## Lattice parameter c and minimum optical phonon frequency for a set of crystals of space group P-3m1 that contain sulfur

Here we collect calculated values of the lattice parameter c and minimum optical phonon frequency for 13 crystals of space group P-3m1 that contain sulfur. Every value comes from r2SCAN calculations run in the unnamed code.

```
crystal    c (Å)  min. optical phonon at Γ (cm⁻¹)
Zr2HfS6    10.76                            53.94
Sr3SeS2    10.60                            83.99
Ba2MgS3    10.51                            66.15
Pb3SeS2    10.46                            32.23
Sn3TeS2    10.32                           -80.50
MgPb2SeS2  10.25                            47.10
MgPb2S3    10.10                            46.01
Cd3TeS2     9.91                            51.48
Ge3TeS2     9.64                          -151.75
Cd2SnS3     9.64                            53.96
Hg2SnS3     9.59                           -38.91
KTiS2       7.46                           111.67
Y2S3        7.22                            91.40
```

Of the crystals listed, KTiS2 has the highest minimum optical phonon frequency (111.67 cm⁻¹) and Ge3TeS2 the lowest (-151.75 cm⁻¹). The minimum optical phonon frequency and the lattice parameter c show no obvious connection across these crystals. The 3 crystals that contain tellurium have a mean minimum optical phonon frequency of -60.26 cm⁻¹, the others a mean of 54.75 cm⁻¹. Imaginary frequencies are written as negative numbers in this table. Such a frequency indicates that the structure, as set up here, is not stable.